## Calculated density, mean nearest-neighbour distance and formation energy for crystals of space group P4/mmm that contain nitrogen

Listed here are 14 crystals of space group P4/mmm that contain nitrogen together with their density, mean nearest-neighbour distance and formation energy. The values were computed with PET-MAD-S 1.6 in UPET 0.3.1. The mean atomic mass requires no calculation of the kind described here. It is fixed by the formula.

| crystal | mean atomic mass (u) | density (g/cm³) | mean nearest-neighbour distance (Å) | formation energy (eV/atom) |
|---|---|---|---|---|
| Al5InN6 | 27.8 | 5.043 | 1.9860 | -1.10 |
| V2CN | 32.0 | 6.042 | 2.0619 | -0.87 |
| Ga5InN6 | 45.6 | 7.576 | 2.0709 | -0.11 |
| Sc3AlN4 | 27.2 | 4.259 | 2.1120 | -1.95 |
| Sc2AlGaN4 | 30.3 | 4.923 | 2.1307 | -1.41 |
| TaRuCN | 77.0 | 12.298 | 2.1664 | -0.17 |
| InAlN2 | 42.5 | 6.635 | 2.1936 | -0.44 |
| TaNbN2 | 75.5 | 11.715 | 2.2028 | -1.06 |
| HfTiN2 | 63.6 | 9.863 | 2.2038 | -1.93 |
| LuGaN2 | 68.2 | 9.792 | 2.2609 | -1.04 |
| HfGeN2 | 69.8 | 9.968 | 2.2628 | -0.64 |
| ZrHfN2 | 74.4 | 10.394 | 2.2819 | -1.94 |
| Zr2CN | 52.1 | 6.867 | 2.3257 | -1.57 |
| Sn2SN | 70.9 | 6.155 | 2.6665 | 0.42 |

Among these crystals the density is highest for TaRuCN (12.298 g/cm³) and lowest for Sc3AlN4 (4.259 g/cm³). As a tendency, the crystals whose mean atomic mass is higher also show a higher density.

One departure from this concerns Sn2SN and Ga5InN6. Although the mean atomic mass of Sn2SN is higher, at 70.9 u against 45.6 u, its density is lower, at 6.155 g/cm³ against 7.576 g/cm³. That Sn2SN is less dense than Ga5InN6, while having the heavier atoms, is explained by the space those atoms occupy. The volume per atom is 19.12 Å³, compared with 10.00 Å³ in Ga5InN6, and this outweighs the difference in mass. For the 4 entries that contain aluminium, the mean density comes to 5.215 g/cm³. The rest of the table averages 9.067 g/cm³. A nearly equal mean atomic mass (69.8 u for HfGeN2, 70.9 u for Sn2SN) does not bring an equal density here: the values are 9.968 g/cm³ and 6.155 g/cm³.